Crystals that contain lithium: density, volume per atom and formation energy

The table gives calculated values of the density, volume per atom and formation energy for 15 crystals that contain lithium. The calculations were done in SevenNet 0.13.0 with SevenNet-0. The mean atomic mass is included for comparison. It is found from the formula rather than from the calculations.

```
crystal                    density (g/cm³)  volume per atom (Å³)  mean atomic mass (u)  formation energy (eV/atom)
LiCu2F6 (P321)                       4.185                10.934                 27.56                     -1.7287
CsLiTa2O6 (P4/mmm)                   7.448                13.326                 59.77                     -2.4866
NaLiTa2O6 (Pmm2)                     6.384                12.689                 48.78                     -2.6781
Li2PdH2 (I4/mmm)                     4.062                 9.999                 24.46                     -0.4369
LiC6 (P6/mmm)                        2.208                 8.486                 11.29                     -0.1143
Li3In2 (P-3m1)                       4.154                20.026                 50.09                     -0.2024
LiInIr4O8 (F-43m)                    9.667                12.498                 72.76                     -0.7769
Li4TaAlO6 (Amm2)                     4.205                10.916                 27.64                     -2.5210
LiPt2Sn (P6_3/mmc)                  11.870                18.040                128.95                     -0.5077
Li3ZnSn (R3m)                        4.003                16.998                 40.98                     -0.3267
BaLiF3 (cubic perovskite)            4.992                13.391                 40.25                     -3.4711
Li3CuF6 (R-3)                        3.101                10.622                 19.84                     -2.3057
LiCo6P4 (P-6m2)                      6.510                11.233                 44.04                     -0.6632
Li2MgGeO4 (C2/m)                     3.970                 9.140                 21.85                     -2.1431
LiNi2Si (Heusler)                    5.968                10.602                 38.10                     -0.4994
```

Looking at the volume per atom, the two ends of the range are Li3In2 with 20.026 Å³ and LiC6 with 8.486 Å³. Crystals with a larger volume per atom mostly have a higher mean atomic mass as well, although this is a tendency and not a strict rule. An exception is Li3ZnSn: its volume per atom is larger than that of LiInIr4O8 (16.998 Å³ against 12.498 Å³), yet its mean atomic mass is lower (40.98 u against 72.76 u).